For 10 crystals that contain oxygen I calculated the density and mean nearest-neighbour distance with SevenNet-l3i5, using SevenNet. The results are in the table below. Mean atomic masses are not from the calculations but from the formulas.

| crystal | structure | density (g/cm³) | mean nearest-neighbour distance (Å) | mean atomic mass (u) |
|---|---|---|---|---|
| HfNb2Pb3O9 | P4/mmm | 8.9 | 2.229 | 75.3 |
| Sr2HfTiO6 | I4/m | 6.3 | 2.125 | 49.8 |
| Ba3ZrTi2O9 | P-3m1 | 5.9 | 2.189 | 49.5 |
| HfSiO4 | P-3m1 | 3.3 | 1.746 | 45.1 |
| Sr2AlO4 | I4/mmm | 4.8 | 2.097 | 38.0 |
| SrTiO3 | R3m | 4.9 | 2.060 | 36.7 |
| Ca2TiSnO6 | Amm2 | 4.4 | 2.014 | 34.3 |
| ZnFe5O8 | F-43m | 5.0 | 2.032 | 33.8 |
| Mg3CdO4 | Cm | 4.1 | 2.076 | 31.2 |
| NaLi3C2O6 | C2/m | 2.1 | 1.569 | 13.7 |

The largest mean nearest-neighbour distance in the table belongs to HfNb2Pb3O9 (2.229 Å), the smallest to NaLi3C2O6 (1.569 Å). On the whole, mean nearest-neighbour distance rises with density in this table, with some exceptions. One case against the trend: for ZnFe5O8 the density is 5.0 g/cm³ and the mean nearest-neighbour distance is 2.032 Å, for Sr2AlO4 the density is 4.8 g/cm³ and the mean nearest-neighbour distance is 2.097 Å. The higher density here comes with the smaller mean nearest-neighbour distance.